I run PBE calculations in CP2K for 10 films with (11-20) faces, and the table shows the resulting surface energy, mean nearest-neighbour distance and work function.

| crystal | crystal structure | film | surface energy (J/m²) | mean nearest-neighbour distance (Å) | work function (eV) |
|---|---|---|---|---|---|
| TiNbC(11-20) | P3m1 | 6.2 Å | 2.731 | 2.077 | 3.19 |
| TaNbC2(11-20) | P-6m2 | 5.5 Å | 2.088 | 2.084 | 3.97 |
| TaC(11-20) | P6_3/mmc | 7.4 Å | 2.471 | 2.092 | 4.13 |
| SiGe2C(11-20) | P3m1 | 9.0 Å | 0.635 | 2.094 | 4.71 |
| TaNbC(11-20) | P3m1 | 7.8 Å | 3.219 | 2.123 | 3.50 |
| RhGe(11-20) | wurtzite | 7.4 Å | 0.668 | 2.400 | 4.35 |
| Al2Ni(11-20) | P-3m1 | 8.3 Å | 1.406 | 2.428 | 4.21 |
| Al4CoRu(11-20) | R-3m | 8.1 Å | 1.497 | 2.430 | 4.36 |
| AlIr(11-20) | R-3m | 7.0 Å | 2.148 | 2.578 | 4.44 |
| IrRu(11-20) | WC type | 8.2 Å | 3.274 | 2.601 | 4.71 |

The mean nearest-neighbour distance is largest for IrRu(11-20), at 2.601 Å, and smallest for TiNbC(11-20), at 2.077 Å. The mean nearest-neighbour distance and the work function mostly go together. A larger mean nearest-neighbour distance usually comes with a larger work function. Against this tendency, Al2Ni(11-20) has a larger mean nearest-neighbour distance than SiGe2C(11-20) (2.428 Å against 2.094 Å) and yet a smaller work function (4.21 eV against 4.71 eV).